The table below lists the Poisson's ratio, shear modulus and volume per atom of 13 crystals that contain cobalt, calculated with PET-OMat-S in UPET.

```
crystal      structure  Poisson's ratio  shear modulus (GPa)  volume per atom (Å³)
FeCo2NiB4         Amm2           0.2909               135.81                   7.9
FeCoB             Ima2           0.2827               122.60                   8.9
Co2Ni3Cu2           Cm           0.3072                79.52                  11.1
MnFeCo            Cmme           0.2532                78.34                  11.4
ZnFeCo2         P4/mmm           0.3023                75.51                  11.7
Al4GaCo5        P4/mmm           0.2754                92.40                  11.7
Fe2CoPd           P2/m           0.3392                58.50                  12.6
Ti3CoNi4Si4         Pm           0.3168                71.91                  12.7
NbAlCo2         P4/mmm           0.3039                83.58                  12.9
HfCoNiSi2         Cmme           0.3045                80.39                  13.4
TiCo6Si3Pb3       P3m1           0.3774                37.92                  14.7
Co3SiSn3            Cm           0.3089                40.63                  17.0
CoCuSe2           P3m1           0.4175                10.01                  20.1
```

In general, where the shear modulus is higher, the Poisson's ratio is lower, with some exceptions. FeCo2NiB4 and MnFeCo go against this: FeCo2NiB4 has a shear modulus of 135.81 GPa and MnFeCo one of 78.34 GPa, but the Poisson's ratio is 0.2909 for FeCo2NiB4 and 0.2532 for MnFeCo, so that of FeCo2NiB4 is higher. CoCuSe2 has the highest Poisson's ratio in the table, at 0.4175, and MnFeCo the lowest, at 0.2532.